### Computed density and minimum direct gap for crystals of three elements

Calculations with LDA in CP2K 2026.2 gave the density and minimum direct gap of 12 crystals of three elements, which are collected in the table below. No calculation was needed for the mean atomic mass, which was derived from the formula of each crystal.

| crystal | structure | density (g/cm³) | minimum direct gap (eV) | mean atomic mass (u) |
|---|---|---|---|---|
| Cd3HgTe4 | P-4m2 | 6.47 | 0.3 | 131 |
| Zn5HgSe6 | Pm | 6.08 | 0.6 | 83 |
| Y2Ge2O5 | P-3m1 | 5.34 | 0.8 | 45 |
| Al3InSb4 | R3m | 4.78 | 0.9 | 85 |
| Si4GeC5 | I-4m2 | 3.94 | 1.6 | 25 |
| MoSeS | P6_3mc | 6.29 | 1.7 | 69 |
| Si4SnC5 | P3m1 | 4.37 | 2.4 | 29 |
| YAl2N3 | P3m1 | 4.13 | 2.6 | 31 |
| NaSbO3 | R-3 | 5.01 | 2.8 | 39 |
| SnC3O8 | C2 | 4.30 | 3.1 | 24 |
| Mg2ZnO3 | I4/mmm | 4.80 | 3.4 | 27 |
| AlBN2 | Pmn2_1 | 3.51 | 4.7 | 16 |

Of the crystals in the table, Cd3HgTe4 had the highest density, at 6.47 g/cm³, and AlBN2 the lowest, at 3.51 g/cm³. On the whole, where the mean atomic mass was higher, the density was higher too. One exception was Al3InSb4, whose mean atomic mass of 85 u was higher than the 45 u of Y2Ge2O5, while its density, 4.78 g/cm³, was lower than that of Y2Ge2O5, 5.34 g/cm³. Despite its heavier atoms, Al3InSb4 had a lower density than Y2Ge2O5. This followed entirely from the space they occupied: the volume per atom was 29.66 Å³ for Al3InSb4 and 13.93 Å³ for Y2Ge2O5. In the comparison of YAl2N3 with Mg2ZnO3, the tendency did not hold either. YAl2N3 reached the higher mean atomic mass of the two (31 u versus 27 u), yet its density (4.13 g/cm³) was lower than that of Mg2ZnO3 (4.80 g/cm³). Although the atoms of YAl2N3 were heavier on average, YAl2N3 was less dense than Mg2ZnO3. This was because each atom occupied more volume, 12.40 Å³ compared with 9.34 Å³.